Computed maximum gap near the Fermi level, outward shift of the neighbours, defect formation energy and maximum shift of a host atom for sulfur vacancies

For 10 sulfur vacancies, the maximum gap near the Fermi level, outward shift of the neighbours, defect formation energy and maximum shift of a host atom given below were calculated with PBE+D3(BJ) in GPAW.

```
crystal   crystal structure                                                                               defect  max. gap near the Fermi level (eV)  mean outward shift of neighbours (Å)  defect formation energy (eV)  max. shift of a host atom (Å)
WMoSeS3                P3m1                                            S vacancy (site 6 of 6), cell of 35 atoms                                 0.4                                 −0.03                         3.561                           0.03
W4TeS7                 P3m1                                            S vacancy (site 7 of 7), cell of 35 atoms                                 0.5                                 −0.03                         3.608                           0.04
WMo3S8                 Pmm2                                            S vacancy (site 1 of 4), cell of 23 atoms                                 0.3                                 −0.03                         3.337                           0.04
Mo2SeS3              Pmn2_1                                            S vacancy (site 2 of 3), cell of 23 atoms                                 0.3                                 −0.02                         3.427                           0.05
BiSbS3                   Cm                                           S vacancy (next to 2 Sb), cell of 29 atoms                                 0.3                                 −0.12                         1.605                           0.14
Ga4SeS3                P3m1  S vacancy (site 2 of 3), −2.4% biaxial strain in the (0001) plane, cell of 31 atoms                                 0.6                                 −0.20                         2.893                           0.20
As2S3                  C2/m                                            S vacancy (site 3 of 3), cell of 29 atoms                                 0.7                                 −0.11                         1.063                           0.34
Bi4Te3S3                 Cm                                            S vacancy (site 2 of 3), cell of 29 atoms                                 0.6                                 −0.05                         2.211                           0.42
SnSeS                  P3m1                                                          S vacancy, cell of 26 atoms                                 0.3                                  0.07                         1.877                           0.79
NbS2Cl2                C2/m                                            S vacancy (site 1 of 2), cell of 29 atoms                                 1.2                                 −1.09                         0.835                           1.09
```

Crystals with a higher defect formation energy tend to have a smaller maximum shift of a host atom. The S vacancy in Bi4Te3S3 is an exception: its defect formation energy is higher than that of the S vacancy in BiSbS3 (2.211 eV against 1.605 eV), yet its maximum shift of a host atom is larger (0.42 Å against 0.14 Å). Comparing the S vacancy in SnSeS with the S vacancy in As2S3 gives a further deviation, since the S vacancy in SnSeS combines the higher defect formation energy (1.877 eV, against 1.063 eV for the S vacancy in As2S3) with the larger maximum shift of a host atom (0.79 Å, against 0.34 Å).

The defects are neutral, and their energies refer to atoms exchanged with the pure elements.